For 9 crystals that contain oxygen, the table gives the densities of states near the Fermi level, as calculated with AM05 in VASP 6.6.1. The geometries used here come from a relaxation with LDA. No calculation is needed for the mean atomic mass, which follows from the formula.

```
crystal    structure  mean atomic mass (u)  DOS within 0.2 eV of the Fermi level (states/eV per atom)
ZrNbO4         P-4m2                 41.35                                                      0.632
La2MnFeO6      Fm-3m                 48.46                                                      0.414
La2ScFeO6     P4/mmm                 47.46                                                      0.366
La2MnRuO6      Fm-3m                 52.98                                                      0.296
La2TiMnO6      Fm-3m                 47.66                                                      0.286
La2AlFeO6     P4/mmm                 45.66                                                      0.252
GaBiTeO2        I4mm                 87.66                                                      0.189
InBiTeO2        I4mm                 96.68                                                      0.180
AlBiTeO2        I4mm                 79.11                                                      0.088
```

In most cases, the crystal with the higher mean atomic mass has the lower density of states near the Fermi level. This does not hold for La2MnFeO6 and La2AlFeO6. The mean atomic mass of La2MnFeO6, 48.46 u, exceeds the 45.66 u of La2AlFeO6, but the density of states near the Fermi level of La2MnFeO6 is higher: 0.414 states/eV per atom against 0.252 states/eV per atom.